# The distance to the site's neighbours, density of states near the Fermi level and change in volume per atom of point defects in crystals that contain mercury

For 10 point defects in crystals that contain mercury we tabulate the distance to the site's neighbours, density of states near the Fermi level and change in volume per atom. These are computed results, obtained with PBEsol using the unnamed plane-wave code.

```
crystal        crystal structure                                                             defect  mean distance to neighbours (Å)  DOS within 0.4 eV of the Fermi level (states/eV per atom)  change in volume (%)
Ac4LiHgGe2                  R-3m                                                             25% Ba                            3.392                                                       0.77                  1.71
Ba2CuHgS4                 P4/mmm                                         Ga-doped, cell of 32 atoms                            2.086                                                       0.11                  1.18
LaHg                      P4/mmm                    12.5% Cd, +3% biaxial strain in the (001) plane                            3.566                                                       1.11                  0.12
CaHg                        Cmmm  Ga-doped, +1% biaxial strain in the (110) plane, cell of 32 atoms                            3.211                                                       0.60                 -0.28
Cd5HgO6                     C2/m                                         Ga-doped, cell of 36 atoms                            2.070                                                       0.04                 -0.83
Li4MgHg2Ge                   R3m                                         Ag-doped, cell of 32 atoms                            2.753                                                       0.25                 -0.96
InHg                        R-3m                 6.25% Si, +2.4% biaxial strain in the (0001) plane                            2.822                                                       0.43                 -1.13
Ag2HgSnTe2Se2               Fmm2                                         Ga-doped, cell of 32 atoms                            2.537                                                       0.24                 -1.76
HgGeSb2                      R3m                                         Si-doped, cell of 28 atoms                            2.487                                                       0.35                 -2.74
KHg2                        Imma                                         La-doped, cell of 24 atoms                            3.699                                                       0.56                 -3.31
```

Of the crystals listed, LaHg with 12.5% Cd has the highest density of states near the Fermi level (1.11 states/eV per atom) and Ga-doped Cd5HgO6 the lowest (0.04 states/eV per atom). As a general trend, a crystal with a higher density of states near the Fermi level tends to have a larger distance to the site's neighbours too. The trend does not hold for Ac4LiHgGe2 with 25% Ba and La-doped KHg2. Although the density of states near the Fermi level of Ac4LiHgGe2 with 25% Ba is higher (0.77 states/eV per atom against 0.56 states/eV per atom), its distance to the site's neighbours of 3.392 Å is smaller than the 3.699 Å of La-doped KHg2.